Calculations with optB88-vdW in VASP have now been completed for 9 crystals of space group I4/mmm, and the table presents the resulting density and volume per atom.

```
crystal   density (g/cm³)  volume per atom (Å³)
HfNb2N3              9.90                  11.4
V7Mn                 6.67                  12.8
Cu2Pt               13.48                  13.2
MoSi2                6.12                  13.8
Cu2Ag                9.35                  13.9
AuPt2               19.74                  16.5
LaRu2Si2             7.33                  18.0
PdBi2               11.46                  25.3
In                   6.89                  27.7
```

The highest density in the table belongs to AuPt2 (19.74 g/cm³), the lowest to MoSi2 (6.12 g/cm³). No clear relation between density and volume per atom is apparent in this table. For reference, the density follows from dividing the mean atomic mass by the volume per atom. A factor of 1.6605 converts the quotient from u/Å³ to g/cm³.